## A computational survey of volume per atom, width of the top valence band and shortest interatomic distance in crystals that contain gallium

For 6 crystals that contain gallium, the volume per atom, width of the top valence band and shortest interatomic distance were determined by calculation. The method was LDA and the code was the unnamed code.

| crystal | structure | volume per atom (Å³) | top valence band width (eV) | shortest distance (Å) |
|---|---|---|---|---|
| GaN | zinc blende | 11.06 | 3.9 | 1.929 |
| GaAs | zinc blende | 21.99 | 3.5 | 2.426 |
| GaCuSe2 | chalcopyrite | 20.79 | 1.1 | 2.353 |
| GaP | zinc blende | 19.59 | 3.6 | 2.335 |
| Ga2O3 | corundum | 9.41 | 0.5 | 1.911 |
| GaN | wurtzite | 11.05 | 2.9 | 1.927 |

The shortest interatomic distance and the volume per atom place the crystals in precisely the same order. The volume per atom grows consistently through GaN (zinc blende) 11.06 Å³, GaP 19.59 Å³, GaAs 21.99 Å³, a sequence in which only one element changes, down a single group. Across the table, the volume per atom spans from 9.41 Å³ in Ga2O3 up to 21.99 Å³ in GaAs.